Band gaps for crystals of three elements

We calculated the band gaps of 11 crystals of three elements. The method was PBE+D3+SOC, and the program was SIESTA. The results are in the table. We did not relax the structures here. That had been done earlier with PBE. Unlike the other columns, the mean atomic mass was not computed. It was derived from the formula.

```
crystal	structure	band gap (eV)	mean atomic mass (u)
KSrCl3	P4/mbm	4.76	46.61
KSrBr3	P4/mbm	3.91	73.29
KSrI3	P4/mbm	3.28	101.48
SiGeO4	Cmmm	2.49	27.45
MgGeN2	R-3m	2.17	31.24
CsCu3S2	P-3m1	1.95	64.61
Ca4P2O	I4/mmm	1.28	34.04
Ca4As2O	I4/mmm	1.22	46.59
Cu5AgI6	Pm	1.14	98.92
Ca4Sb2O	I4/mmm	0.81	59.98
Ca4Bi2O	I4/mmm	0.38	84.90
```

The band gap was largest for KSrCl3 (4.76 eV) and smallest for Ca4Bi2O (0.38 eV). We looked for a link between band gap and mean atomic mass. The table showed none that was clear.